Using PBE in VASP 6.6.1, we calculated the Young's modulus, mean nearest-neighbour distance and transverse speed of sound of 13 crystals that contain hydrogen, which the table below summarizes.

| crystal | structure | Young's modulus (GPa) | mean nearest-neighbour distance (Å) | transverse speed of sound (km/s) |
|---|---|---|---|---|
| Cs2SnH6O6 | R-3 | 13 | 1.33 | 1.10 |
| KPH2 | P2_1/m | 10 | 1.82 | 1.66 |
| Li4H3IO3 | P2_1/m | 22 | 1.50 | 1.93 |
| Sr4H4BrCl3 | I4mm | 52 | 2.71 | 2.38 |
| CsCaH3 | cubic perovskite | 45 | 2.50 | 2.55 |
| Sr2PH | P4/mmm | 64 | 2.68 | 2.78 |
| K3NaH4 | Pmmm | 27 | 2.68 | 2.78 |
| LuHO2 | Pmn2_1 | 158 | 1.47 | 2.86 |
| NiH | rock salt | 185 | 1.86 | 2.99 |
| TiNbH4 | P4/mmm | 150 | 1.94 | 3.25 |
| LiScCoH5 | P4/nmm | 88 | 1.72 | 3.58 |
| NaLiSiH6 | F-43m | 50 | 1.74 | 4.14 |
| AlHO2 | Pmn2_1 | 310 | 1.37 | 6.23 |

AlHO2 has the highest Young's modulus in the table, and KPH2 has the lowest Young's modulus. A higher Young's modulus is, in most cases, accompanied by a higher transverse speed of sound. Compared with NaLiSiH6, LuHO2 has a higher Young's modulus (158 GPa against 50 GPa) but a lower transverse speed of sound (2.86 km/s against 4.14 km/s), contrary to the trend.